Listed here are 10 crystals of two elements together with their band gaps. The calculations used rSCAN as implemented in GPAW. Before these calculations, all structures had been relaxed with PBE+D3(BJ). Mean atomic masses come straight from the formulas, not from the calculations.

| crystal | band gap (eV) | mean atomic mass (u) |
|---|---|---|
| HfSe2 (P6_3/mmc) | 0.000 | 112.1 |
| ZrTe2 (CdI2 type) | 0.000 | 115.5 |
| TaS2 (R3m) | 0.000 | 81.7 |
| As3P (Cm) | 0.000 | 63.9 |
| SnSe2 (CdI2 type) | 0.602 | 92.2 |
| InSe (P-6m2) | 0.660 | 96.9 |
| Se5S (C2) | 0.878 | 71.2 |
| SeS5 (P1) | 1.720 | 39.9 |
| CdCl2 (R-3m) | 4.006 | 61.1 |
| BeCl2 (CdI2 type) | 6.403 | 26.6 |

On the whole, mean atomic mass runs against band gap: where the band gap is larger, the mean atomic mass tends to be lower. InSe and As3P go against this: InSe has the larger band gap of the two (0.660 eV against 0.000 eV), yet its mean atomic mass is higher, 96.9 u against 63.9 u.